A survey of effective electron mass and minimum direct gap in crystals that contain sulfur

The table summarizes HISS results from the unnamed code for the effective electron mass and minimum direct gap of 9 crystals that contain sulfur. We used crystal structures relaxed earlier with HSE06.

| crystal | structure | electron mass (mₑ) | minimum direct gap (eV) |
|---|---|---|---|
| CdHg2Se2S | Cmc2_1 | 0.079 | 1.0 |
| Cd3Hg2SeS4 | I-4m2 | 0.132 | 1.4 |
| Ag2GeTeS2 | Imm2 | 0.167 | 1.4 |
| AlAgHg2S4 | I-42m | 0.181 | 2.0 |
| Zn2Cd2SeS3 | R3m | 0.182 | 2.6 |
| BeAg2SnS4 | I-4 | 0.247 | 2.7 |
| GaAg2BS4 | I-4 | 0.237 | 3.5 |
| ZnAlPS | R3m | 0.352 | 3.6 |
| SiS2 | C222_1 | 0.773 | 4.3 |

- The effective electron mass and the minimum direct gap tend to rise together, with a larger effective electron mass generally accompanied by a larger minimum direct gap.
- Still, there are departures from the trend, such as BeAg2SnS4 and GaAg2BS4. Here BeAg2SnS4 has the larger effective electron mass, at 0.247 mₑ against 0.237 mₑ, while its minimum direct gap is smaller, at 2.7 eV against 3.5 eV.
- At one end of the range sits SiS2, with an effective electron mass of 0.773 mₑ. At the other end is CdHg2Se2S, with 0.079 mₑ.
- On average, the effective electron mass comes to 0.131 mₑ for the 3 crystals that contain mercury and to 0.326 mₑ for the others.